## Crystals of three elements compared by formation energy and mean nearest-neighbour distance

For 9 crystals of three elements we calculated the formation energy and mean nearest-neighbour distance with PBE, using Quantum ESPRESSO 7.5. The results are collected in the table below.

```
crystal,structure,formation energy (eV/atom),mean nearest-neighbour distance (Å)
ZrGeO4,P4/nbm,-2.487,1.877
SiGe2Sn3,P3m1,0.111,2.600
Ge2SnS3,I4/mmm,-0.260,2.643
Ti2CO,R-3m,-1.801,2.131
SrTaO3,cubic perovskite,-2.851,2.200
NiPtSi2,Pmc2_1,-0.576,2.356
Y4Bi3Sb,Pm-3m,-0.987,3.145
HfNb3N4,Imm2,-1.266,2.211
BaSrH4,P4/mmm,-0.499,2.612
```

- The formation energy spans a range from -2.851 eV/atom for SrTaO3 up to 0.111 eV/atom for SiGe2Sn3.
- Sorting by mean nearest-neighbour distance and by formation energy gives broadly similar orders, since crystals with a larger mean nearest-neighbour distance tend to have a higher formation energy.
- When Y4Bi3Sb and SiGe2Sn3 are compared, the tendency is reversed: Y4Bi3Sb has the larger mean nearest-neighbour distance, 3.145 Å against 2.600 Å, yet its formation energy is lower, -0.987 eV/atom against 0.111 eV/atom.
- Compare SrTaO3 (mean nearest-neighbour distance 2.200 Å) with HfNb3N4 (mean nearest-neighbour distance 2.211 Å). The mean nearest-neighbour distance is nearly the same, yet the formation energy is -2.851 eV/atom in one case and -1.266 eV/atom in the other.
- Splitting the table by whether the crystals contain oxygen gives a mean formation energy of -2.380 eV/atom for those 3 crystals and -0.580 eV/atom for the rest.